# Densities of states near the Fermi level, calculated for crystals of four elements

For 13 crystals of four elements, densities of states near the Fermi level were calculated with PBE+D3 in VASP 6.6.1, and the table gives the results. The structures used here had been relaxed with PBE+D3(BJ). Mean atomic masses come from the formulas, not from the calculations.

| crystal | DOS within 0.2 eV of the Fermi level (states/eV per atom) | mean atomic mass (u) |
|---|---|---|
| Al2B2PN3 (R3m) | 0.06 | 18.6 |
| Al2B2SbN3 (R3m) | 0.11 | 29.9 |
| Li2SiPbO4 (Pmmm) | 0.08 | 39.1 |
| Na2SiPbO4 (Pmmm) | 0.20 | 43.2 |
| K2SiPbO4 (Pmmm) | 0.26 | 47.2 |
| NaGaSeS (P3m1) | 0.59 | 50.9 |
| Cu2SiPbO4 (Pmmm) | 0.21 | 53.3 |
| CdAg2GeO4 (P-3m1) | 0.34 | 58.1 |
| Ag2SiPbO4 (Pmmm) | 0.20 | 64.4 |
| Na2Ga2TeSe3 (P3m1) | 0.20 | 68.7 |
| GaAgSeS (P3m1) | 0.40 | 72.2 |
| CdAu2GeO4 (P-3m1) | 0.55 | 80.4 |
| Ga2Hg2TeSe3 (P3m1) | 0.52 | 113.1 |

Density of states near the Fermi level ranges from 0.06 states/eV per atom for Al2B2PN3 to 0.59 states/eV per atom for NaGaSeS. Where the mean atomic mass is higher, the density of states near the Fermi level is mostly higher too. An exception is Na2Ga2TeSe3. Its mean atomic mass, 68.7 u, is higher than that of NaGaSeS, 50.9 u, but its density of states near the Fermi level, 0.20 states/eV per atom, is lower than the 0.59 states/eV per atom of NaGaSeS.